We calculated the maximum atomic spin moment and density of states near the Fermi level for 8 films that contain cobalt, using revPBE in FLEUR, and collected the results in the table that follows. The geometries used here come from an earlier relaxation with PBEsol.

| crystal | crystal structure | film | max. spin moment of an atom (μB) | DOS within 0.2 eV of the Fermi level (states/eV per atom) |
|---|---|---|---|---|
| FeCo2Ge(110) | Heusler | 8.0 Å | 2.909 | 0.533 |
| MnCo(001) | – | 8 Å, Mn at the surface | 2.556 | 1.534 |
| CoAg(111) | – | 8 Å, Ag at the surface | 1.691 | 0.428 |
| FeCo(001) | – | 8 Å, Fe at the surface | 2.632 | 1.250 |
| CoRu(111) | – | 8 Å, Ru at the surface | 1.290 | 1.533 |
| CoPt(111) | – | 8 Å, Pt at the surface | 1.802 | 0.890 |
| CoIrRu(0001) | – | 13 Å, Co at the surface | 1.844 | 1.254 |
| Fe2CoPd(110) | P4/mmm | 7.6 Å | 2.997 | 0.868 |

If you run down the column, MnCo(001) has the highest density of states near the Fermi level at 1.534 states/eV per atom, and CoAg(111) has the lowest at 0.428 states/eV per atom. Sorting by maximum atomic spin moment leaves the densities of states near the Fermi level scattered, so for this set there is no clear link between them.